The table lists the ionisation energy, band gap and surface energy of 20 films that contain barium, all calculated with PBEsol in GPAW.

```
crystal         crystal structure    film  ionisation energy (eV)  band gap (eV)  surface energy (J/m²)
BaLiBi(11-20)               P-6m2   9.7 Å                   2.802          0.164                  0.629
BaSrO2(110)                P4/mmm   8.0 Å                   3.056          1.933                  0.422
BaSrPI(11-20)                 R3m   6.9 Å                   3.084          0.736                  0.639
Ba2CdAs2(100)              Cmc2_1   9.1 Å                   3.461          0.529                  0.793
BaSr4O5(010)                 Immm  10.4 Å                   3.533          2.461                  0.488
BaCdAsF(100)               P4/nmm   6.6 Å                   3.562          0.593                  0.703
BaTlSiH(11-20)               P3m1   4.5 Å                   3.564          0.217                  0.779
BaH2(001)                    Pnma   7.8 Å                   3.685          2.530                  0.506
Ba2PtH6(110)                 Cmce   8.2 Å                   3.748          1.958                  0.558
BaSrTiO4(100)                I4mm   9.8 Å                   3.790          1.710                  1.010
BaSeS(010)                     Cc   9.6 Å                   4.364          1.354                  0.557
BaNa2S2(11-20)              P-3m1  13.6 Å                   4.429          2.496                  0.544
BaZnSO(100)                  Cmcm   5.9 Å                   4.625          2.009                  0.784
Ba2ZrS4(100)               I4/mmm   4.9 Å                   4.800          1.732                  0.399
BaTiSe3(11-20)               P3m1   6.8 Å                   4.969          1.296                 -0.017
BaIF(100)                  P4/nmm  11.5 Å                   5.148          3.668                  0.367
BaZrS3(11-20)                P3m1   6.7 Å                   5.408          1.818                  0.179
Ba2CaF6(11-20)              P-3m1   4.2 Å                   6.847          5.827                  0.363
BaSrCl4(101)               P4/mmm   8.2 Å                   7.067          5.191                  0.192
BaClF(100)                 P4/nmm   4.3 Å                   7.260          5.630                  0.355
```

- On the whole, the ionisation energy is higher where the band gap is larger, although the rule is not strict.
- Not every pair fits, however. Compared with BaTiSe3(11-20), BaSr4O5(010) has the larger band gap, 2.461 eV against 1.296 eV, and still its ionisation energy of 3.533 eV is lower than the 4.969 eV of BaTiSe3(11-20).
- BaH2(001) and Ba2ZrS4(100) also go against the tendency. With 2.530 eV for BaH2(001) and 1.732 eV for Ba2ZrS4(100), BaH2(001) has the larger band gap, and yet its ionisation energy of 3.685 eV is lower than that of Ba2ZrS4(100) at 4.800 eV.
- A mean ionisation energy of 5.704 eV belongs to the 4 crystals that contain fluorine, and one of 4.149 eV to all the others.
- Of the crystals in the table, BaClF(100) has the highest ionisation energy, at 7.260 eV, while BaLiBi(11-20) has the lowest, at 2.802 eV.